Computed volume per atom and density for crystals of space group P4/mmm

The table lists the volume per atom and density of 16 crystals of space group P4/mmm, as calculated with AM05 in VASP. Unlike the other columns, the mean atomic mass follows from the formula alone.

| crystal | volume per atom (Å³) | mean atomic mass (u) | density (g/cm³) |
|---|---|---|---|
| ZrWN2 | 10.736 | 75.8 | 11.7 |
| TiWN2 | 9.602 | 64.9 | 11.2 |
| HfInN2 | 12.180 | 80.3 | 11.0 |
| ScTa | 19.456 | 113.0 | 9.6 |
| Fe3Co2Ni | 10.934 | 57.3 | 8.7 |
| In2Co | 18.822 | 96.2 | 8.5 |
| LaYN2 | 16.270 | 64.0 | 6.5 |
| GeSnTe2 | 28.619 | 111.6 | 6.5 |
| Sr2HfTiO6 | 12.893 | 49.8 | 6.4 |
| La2Y2O | 24.799 | 94.3 | 6.3 |
| SrNbSeO2 | 17.169 | 58.3 | 5.6 |
| AlInSe2 | 22.397 | 74.9 | 5.6 |
| Sr2ZrTiO6 | 13.023 | 41.0 | 5.2 |
| LiZr2AsO6 | 13.393 | 36.0 | 4.5 |
| CaMgF4 | 11.771 | 23.4 | 3.3 |
| K2LiFeH6 | 11.377 | 14.7 | 2.1 |

Where the density is higher, the mean atomic mass is usually higher too. One exception is given by TiWN2 and GeSnTe2, with values of density of 11.2 g/cm³ and 6.5 g/cm³ and values of mean atomic mass of 64.9 u and 111.6 u. Here the crystal with the higher density, TiWN2, has the lower mean atomic mass. That GeSnTe2 is less dense than TiWN2 despite heavier atoms is due to the room the atoms take up. Each occupies 28.619 Å³, compared with 9.602 Å³ in TiWN2, and density is mean atomic mass over volume per atom. Calculations of this kind do not establish that every one of these crystals can be made. Some of them exist only on paper.